## Computed density, mean nearest-neighbour distance and maximum zone-centre phonon frequency without LO shift for crystals of two elements

The table gives the density, mean nearest-neighbour distance and maximum zone-centre phonon frequency without LO shift calculated for 16 crystals of two elements. The calculations were performed with SIESTA at the vdW-DF level.

```
crystal              density (g/cm³)  mean nearest-neighbour distance (Å)  max. phonon at Γ, no LO shift (cm⁻¹)
ZnCu (CsCl type)                7.77                                 2.62                                   150
MgZn2 (cubic Laves)             5.07                                 2.77                                   240
ScN (rock salt)                 4.14                                 2.28                                   260
TaAl (P4/mmm)                  10.00                                 2.85                                   286
BaF2 (Pnma)                     5.15                                 2.68                                   326
HfS2 (Pca2_1)                   6.51                                 2.55                                   372
CoSi (P2_13)                    6.36                                 2.35                                   404
CaF2 (Pnma)                     3.26                                 2.36                                   411
ZrN (rock salt)                 6.97                                 2.32                                   458
HfN (rock salt)                13.19                                 2.30                                   464
Li2Mg (cubic Laves)             1.05                                 2.93                                   507
TaN (WC type)                  14.45                                 2.26                                   521
HfO2 (I4_1/amd)                 8.01                                 2.08                                   638
WN (wurtzite)                  13.43                                 2.02                                   686
TiO2 (P4_2/mnm)                 4.04                                 1.98                                   763
Al4C3 (R-3m)                    2.85                                 1.99                                   836
```

The lowest maximum zone-centre phonon frequency without LO shift is obtained for ZnCu, with 150 cm⁻¹, and the highest for Al4C3, with 836 cm⁻¹. On the whole, crystals with a higher maximum zone-centre phonon frequency without LO shift are found to have a smaller mean nearest-neighbour distance. A deviation is observed for Li2Mg compared with ScN. Its maximum zone-centre phonon frequency without LO shift is higher (507 cm⁻¹ against 260 cm⁻¹), but its mean nearest-neighbour distance (2.93 Å) is larger than that of ScN (2.28 Å).